## Crystals that contain nickel: elastic constant C12, Debye temperature, density and shear modulus

This section reports calculated elastic constant C12, Debye temperature, density and shear modulus for 9 crystals that contain nickel. All values come from PBEsol calculations carried out in VASP.

| crystal | structure | C12 (GPa) | elastic Debye temperature (K) | density (g/cm³) | shear modulus (GPa) |
|---|---|---|---|---|---|
| NiSe | zinc blende | 97.14 | 172 | 6.319 | 11.13 |
| LuNi2Sn | Heusler | 107.89 | 280 | 10.860 | 47.63 |
| NiPtRu2 | P-6m2 | 225.17 | 387 | 14.384 | 107.52 |
| Al3NiCuRu | P3m1 | 123.55 | 406 | 6.662 | 52.93 |
| Ni3Pt | Cu3Au type | 194.30 | 409 | 13.211 | 102.38 |
| HfNiSi | half-Heusler | 104.36 | 421 | 9.413 | 95.03 |
| GaNi3 | Cu3Au type | 175.31 | 454 | 9.287 | 85.15 |
| NiSb2O6 | P-31m | 148.69 | 481 | 6.492 | 68.62 |
| AlNi2Cu | P4/mmm | 125.56 | 509 | 7.734 | 90.54 |

There is a general tendency for the shear modulus to be higher where the density is higher, although the pattern is not strict. LuNi2Sn and AlNi2Cu illustrate an exception: the density of LuNi2Sn (10.860 g/cm³) is higher than that of AlNi2Cu (7.734 g/cm³), but the shear modulus of LuNi2Sn (47.63 GPa) is lower than that of AlNi2Cu (90.54 GPa). The density ranges from 6.319 g/cm³ for NiSe up to 14.384 g/cm³ for NiPtRu2.